# Computed volume per atom and formation energy in crystals that contain lead

This table holds the volume per atom and formation energy of 12 crystals that contain lead. All values were computed in VASP 6.6.1 at the LAK level.

| crystal | volume per atom (Å³) | formation energy (eV/atom) |
|---|---|---|
| SiPb3 (P3m1) | 38.71 | 0.365 |
| Mg2Pb (CdI2 type) | 26.49 | 0.075 |
| ZnPbP2 (P-4m2) | 25.16 | -0.095 |
| CaPbPBr (Pmm2) | 39.26 | -1.016 |
| KPbCl3 (cubic perovskite) | 36.95 | -1.728 |
| BaPbO3 (Imma) | 16.37 | -1.996 |
| MoPbO4 (I4_1/a) | 15.24 | -2.188 |
| TiSnPb2O6 (Imm2) | 13.40 | -2.209 |
| TiSnPb2O6 (P4mm) | 13.56 | -2.216 |
| WPbO4 (I4_1/a) | 15.37 | -2.265 |
| ZrSnPb2O6 (I4mm) | 14.55 | -2.281 |
| Ti2SnPb3O9 (Cm) | 13.42 | -2.330 |

The largest volume per atom in the set belongs to CaPbPBr at 39.26 Å³, the smallest to TiSnPb2O6 (Imm2) at 13.40 Å³. Sorting by formation energy roughly sorts by volume per atom as well, in the same direction. TiSnPb2O6 (Imm2) and ZrSnPb2O6 go the other way. Although the formation energy of TiSnPb2O6 (Imm2) is higher (-2.209 eV/atom versus -2.281 eV/atom), its volume per atom of 13.40 Å³ is smaller than the 14.55 Å³ found for ZrSnPb2O6.

These calculations say nothing about whether each crystal can be made, and some of them exist only on paper.